**Crystals of two elements: density, maximum zone-centre phonon frequency without LO shift and minimum optical phonon frequency**

This table holds calculated density, maximum zone-centre phonon frequency without LO shift and minimum optical phonon frequency for 9 crystals of two elements. The method was PBE, and the program was VASP 6.6.1.

<table>
<tr><th>crystal</th><th>density (g/cm³)</th><th>max. phonon at Γ, no LO shift (cm⁻¹)</th><th>min. optical phonon at Γ (cm⁻¹)</th></tr>
<tr><td>Ti2Co (antifluorite)</td><td>5.29</td><td>264.72</td><td>235</td></tr>
<tr><td>BeF2 (rutile)</td><td>3.26</td><td>722.54</td><td>-253</td></tr>
<tr><td>MgF2 (Pbcn)</td><td>3.10</td><td>501.72</td><td>143</td></tr>
<tr><td>Si7Sn (R3)</td><td>3.29</td><td>458.84</td><td>94</td></tr>
<tr><td>CoTe (NiAs type)</td><td>8.84</td><td>221.22</td><td>101</td></tr>
<tr><td>LaB2 (I4/mmm)</td><td>4.69</td><td>1086.77</td><td>138</td></tr>
<tr><td>Ag2S (Pn-3m)</td><td>5.11</td><td>349.31</td><td>26</td></tr>
<tr><td>La3Pb (Cu3Au type)</td><td>7.86</td><td>100.28</td><td>69</td></tr>
<tr><td>SnBi (I-4m2)</td><td>8.61</td><td>82.38</td><td>39</td></tr>
</table>

The highest density is that of CoTe, at 8.84 g/cm³, and the lowest is that of MgF2, at 3.10 g/cm³. Where the density is higher, the maximum zone-centre phonon frequency without LO shift is mostly lower. The tendency fails for LaB2 and MgF2: density 4.69 g/cm³ against 3.10 g/cm³, maximum zone-centre phonon frequency without LO shift 1086.77 cm⁻¹ against 501.72 cm⁻¹. The crystal with the higher density, LaB2, has the higher maximum zone-centre phonon frequency without LO shift.

PBE usually overestimates volumes slightly and therefore underestimates densities slightly. A negative frequency in the table stands for an imaginary mode, which means the structure is unstable as given.